Computed maximum atomic spin moment, volume per atom and formation energy of crystals of space group P-3

The following table summarizes calculated maximum atomic spin moment, volume per atom and formation energy for 17 crystals of space group P-3. The calculations employed PBE+U as implemented in VASP.

| crystal | max. spin moment of an atom (μB) | volume per atom (Å³) | formation energy (eV/atom) |
|---|---|---|---|
| Na14Ni2O9 | 1.8 | 14.35 | −1.417 |
| SrV2Si2O8 | 1.9 | 15.35 | −2.985 |
| K2Cr2Pb2O7 | 1.9 | 18.88 | −1.863 |
| Li3Cr2AgF12 | 2.1 | 12.22 | −2.737 |
| LiCrTlF6 | 2.9 | 13.79 | −2.665 |
| RbCrMo2O8 | 2.9 | 18.29 | −2.218 |
| Na4Ti3Mn2O12 | 3.0 | 11.09 | −2.585 |
| Mn6Cu2AgO12 | 3.9 | 10.50 | −1.585 |
| SrFe2Ge2O8 | 4.2 | 16.14 | −2.179 |
| CaFe2Ge2O8 | 4.2 | 15.10 | −2.171 |
| Na8Mn2Ag6O9 | 4.5 | 15.16 | −1.089 |
| Na14Mn2O9 | 4.5 | 14.83 | −1.565 |
| K6Na8Mn2O9 | 4.5 | 17.57 | −1.472 |
| Eu2TiNi3 | 6.7 | 20.65 | −0.052 |
| Gd2Rh12As7 | 6.9 | 16.15 | −0.679 |
| Gd2Ru12As7 | 6.9 | 15.93 | −0.352 |
| Gd2Rh12Sb7 | 6.9 | 18.63 | −0.545 |

Crystals with a larger maximum atomic spin moment tend to have a higher formation energy. A counterexample is given by Na4Ti3Mn2O12 and Na14Ni2O9. With a maximum atomic spin moment of 3.0 μB, Na4Ti3Mn2O12 exceeds Na14Ni2O9 (1.8 μB) in this respect, but its formation energy, −2.585 eV/atom, is lower than the −1.417 eV/atom found for Na14Ni2O9. A comparable exception arises for LiCrTlF6 and K2Cr2Pb2O7. The larger maximum atomic spin moment belongs to LiCrTlF6 (2.9 μB, compared with 1.9 μB for K2Cr2Pb2O7), but the formation energy of LiCrTlF6, −2.665 eV/atom, is lower than that of K2Cr2Pb2O7, −1.863 eV/atom. Separating the 3 crystals that contain gadolinium from the rest gives mean formation energy values of −0.525 eV/atom and −1.899 eV/atom, respectively. The highest formation energy in the table, −0.052 eV/atom, belongs to Eu2TiNi3, and the lowest, −2.985 eV/atom, to SrV2Si2O8.